We calculated densities for 14 crystals that contain aluminium with BLYP+D3(BJ), using VASP. The table gives the results. The mean atomic mass is not a calculated result but follows from the formula.

```
crystal,structure,density (g/cm³),mean atomic mass (u)
AlN,rock salt,4.2,20.49
Al2O3,R-3c,4.0,20.39
AlN,zinc blende,3.3,20.49
AlNi,CsCl type,6.2,42.84
TiAl,CsCl type,4.2,37.42
Al2O3,Amm2,3.3,20.39
AlSn,WC type,4.9,72.85
AlFe,CsCl type,6.1,41.41
AlRu,CsCl type,8.1,64.03
Al2O3,P-3m1,3.0,20.39
Al2O3,P-6m2,3.4,20.39
ScAl3,Cu3Au type,3.2,31.48
AlCu,CsCl type,6.1,45.26
AlHg,zinc blende,6.8,113.79
```

In most cases, the density increases as the mean atomic mass does. ScAl3 departs from this. Its mean atomic mass is higher than that of Al2O3 (R-3c) (31.48 u against 20.39 u), yet its density is lower (3.2 g/cm³ against 4.0 g/cm³).

ScAl3 is less dense than Al2O3 (R-3c) because its volume per atom, 16.1 Å³, exceeds that of Al2O3 (R-3c), 8.6 Å³, by enough to offset its heavier atoms. Likewise, AlSn combines a higher mean atomic mass than AlNi (72.85 u versus 42.84 u) with a lower density (4.9 g/cm³ versus 6.2 g/cm³). The lower density of AlSn despite its heavier atoms follows from its volume per atom, 24.6 Å³ compared with 11.4 Å³ for AlNi.